This table covers 9 point defects in crystals that contain iodine. For each crystal it gives the gap between filled and empty levels and defect formation energy. The values come from calculations with r2SCAN+D3(BJ), run in GPAW.

```
crystal,crystal structure,defect,gap between filled and empty levels (eV),defect formation energy (eV)
SbSeI,Pnma,"F interstitial, cell of 25 atoms",0.0,-1.62
Cd2I3Cl,R-3m,"Cl-on-I antisite, cell of 24 atoms",2.5,-0.59
BiTeI,P3m1,"I-on-Te antisite, cell of 27 atoms",0.0,0.51
BiI,C2/m,"I vacancy (site 2 of 2), cell of 23 atoms",0.0,1.24
BiSeI,Pnma,"Se interstitial, cell of 25 atoms",1.3,1.48
BiSI,Pnma,"Bi-on-S antisite, cell of 24 atoms",0.2,2.15
SbSI,Pnma,"Sb vacancy, cell of 23 atoms",0.0,2.77
Mg3ICl5,P31m,"Mg-on-Cl antisite (site 1 of 2), cell of 27 atoms",1.0,5.94
ZrIN,R-3m,"Zr vacancy, cell of 23 atoms",0.0,10.41
```

No crystal in the table has a defect formation energy above that of the Zr vacancy in ZrIN, which is 10.41 eV. None has a defect formation energy below that of the F interstitial in SbSeI, which is -1.62 eV. No clear link between the gap between filled and empty levels and the defect formation energy appears in this table.

Every defect is neutral. The pure elements serve as the source and sink of the exchanged atoms.